Results for films that contain sulfur: band gap, mean nearest-neighbour distance and electron affinity

The table below lists the band gap, mean nearest-neighbour distance and electron affinity of 6 films that contain sulfur, all of which were calculated with PBE in Quantum ESPRESSO.

```
crystal          crystal structure    film  band gap (eV)  mean nearest-neighbour distance (Å)  electron affinity (eV)
Cd3TeSeS(100)                 Imm2   6.6 Å          1.197                                2.623                    4.17
SnPb4SeS4(100)                I4mm   6.4 Å          0.479                                2.669                    3.97
Zn5Te2SeS2(010)               Imm2   8.2 Å          1.419                                2.434                    3.75
PbSO3(010)                  P2_1/m  10.8 Å          3.099                                1.739                    3.11
NaBiSeS(11-20)                 R3m   4.1 Å          2.134                                2.626                    2.77
SrCaTeS(11-20)                 R3m   8.8 Å          2.019                                2.860                    2.37
```

- There is a general tendency for the band gap to be smaller where the electron affinity is larger, even if not every crystal follows it.
- This tendency does not hold everywhere. PbSO3(010) has a larger electron affinity than SrCaTeS(11-20) (3.11 eV against 2.37 eV), yet its band gap of 3.099 eV is larger than the 2.019 eV of SrCaTeS(11-20).
- The largest band gap in the table belongs to PbSO3(010) (3.099 eV), and the smallest to SnPb4SeS4(100) (0.479 eV).